This page collects 10 crystals that contain silicon together with their band gaps, which we calculated with WC using Quantum ESPRESSO. Structure relaxation was done separately with HSE06 before the calculations shown here. Unlike the other columns, the mean atomic mass comes straight from the formula rather than from the calculations.

<table>
<tr><th>crystal</th><th>mean atomic mass (u)</th><th>band gap (eV)</th></tr>
<tr><td>SiC2N4 (Pn-3m)</td><td>15.4</td><td>4.29</td></tr>
<tr><td>SiO2 (P6_3/mmc)</td><td>20.0</td><td>5.65</td></tr>
<tr><td>SiO2 (C222_1)</td><td>20.0</td><td>5.74</td></tr>
<tr><td>SiGeO4 (I-4)</td><td>27.5</td><td>4.93</td></tr>
<tr><td>ZrHfSiGeO8 (I-4m2)</td><td>41.5</td><td>4.88</td></tr>
<tr><td>MgCuAgSiS4 (I-4)</td><td>44.0</td><td>1.37</td></tr>
<tr><td>Hf2SiGeO8 (I-4m2)</td><td>48.8</td><td>4.96</td></tr>
<tr><td>ZnCuAgSiS4 (I-4)</td><td>49.1</td><td>1.01</td></tr>
<tr><td>CdSiP2 (I-42d)</td><td>50.6</td><td>1.25</td></tr>
<tr><td>CuAgHgSiS4 (I-4)</td><td>66.0</td><td>0.33</td></tr>
</table>

The largest band gap in the table belongs to SiO2 (C222_1) (5.74 eV), and the smallest to CuAgHgSiS4 (0.33 eV). As a rule of thumb for this table, a higher mean atomic mass goes along with a smaller band gap, though not in every case.

One exception to this is Hf2SiGeO8, which has a higher mean atomic mass than SiC2N4 (48.8 u against 15.4 u), yet its band gap of 4.96 eV is larger than the 4.29 eV of SiC2N4. Averaged over the 3 crystals that contain sulfur, the band gap is 0.90 eV, compared with 4.53 eV for the rest. Although the mean atomic mass of Hf2SiGeO8 (48.8 u) is almost equal to that of ZnCuAgSiS4 (49.1 u), the two crystals differ markedly in band gap: 4.96 eV against 1.01 eV.

With WC, calculated band gaps tend to come out smaller than the measured values.